Computed change in volume per atom and distance to the site's neighbours of point defects in crystals that contain arsenic

The table lists 14 point defects in crystals that contain arsenic together with their change in volume per atom and distance to the site's neighbours. All values were calculated with GFN1-xTB in tblite.

| crystal | crystal structure | defect | change in volume (%) | mean distance to neighbours (Å) |
|---|---|---|---|---|
| Al3As2P | I-4m2 | N-doped, cell of 30 atoms | −3.701 | 2.0419 |
| Al3BAs2P2 | P3m1 | Zn-doped, cell of 32 atoms | 3.218 | 2.4038 |
| Al3Ga2As3P2 | Cm | 12.5% S | 0.930 | 2.4503 |
| Al2GaAs2P | Pm | Se-doped, cell of 24 atoms | 3.538 | 2.5191 |
| In5As2P3 | Imm2 | 20% Zn | −1.913 | 2.5290 |
| AlAs | wurtzite | Sb-doped, cell of 48 atoms | 0.614 | 2.5719 |
| Ga4SbAsP2 | R3m | Se-doped, cell of 32 atoms | 0.263 | 2.5846 |
| Ga3As2P | P3m1 | Se-doped, cell of 24 atoms | 3.029 | 2.5899 |
| AlIn4As2P3 | R3m | S-doped, cell of 30 atoms | 0.679 | 2.5984 |
| GaAlAs2 | Cm | 16.7% Ge | 0.513 | 2.5995 |
| GaAs | Pa-3 | Zn-doped, cell of 32 atoms | −0.141 | 2.6002 |
| In3AsP2 | Pmm2 | S-doped, cell of 24 atoms | 0.433 | 2.6090 |
| Al4GaAs5 | Cm | 25% Cd | 6.981 | 2.7582 |
| Al2Ga3SbAs4 | R3m | Pb-doped, cell of 30 atoms | 2.292 | 2.8014 |

The largest distance to the site's neighbours in this set belongs to Pb-doped Al2Ga3SbAs4, and the smallest distance to the site's neighbours belongs to N-doped Al3As2P. Their values are 2.8014 Å and 2.0419 Å. Put the distance to the site's neighbours column next to the change in volume per atom column and no pattern appears. In this set there is no clear link between them. The distance to the site's neighbours alone does not fix the change in volume per atom. Se-doped Al2GaAs2P and In5As2P3 with 20% Zn have a similar distance to the site's neighbours, 2.5191 Å and 2.5290 Å, and still a clearly different change in volume per atom, 3.538 % and −1.913 %. Of the crystals in the table, 9 contain phosphorus. These have a mean distance to the site's neighbours of 2.4807 Å. The other crystals have a mean of 2.6662 Å.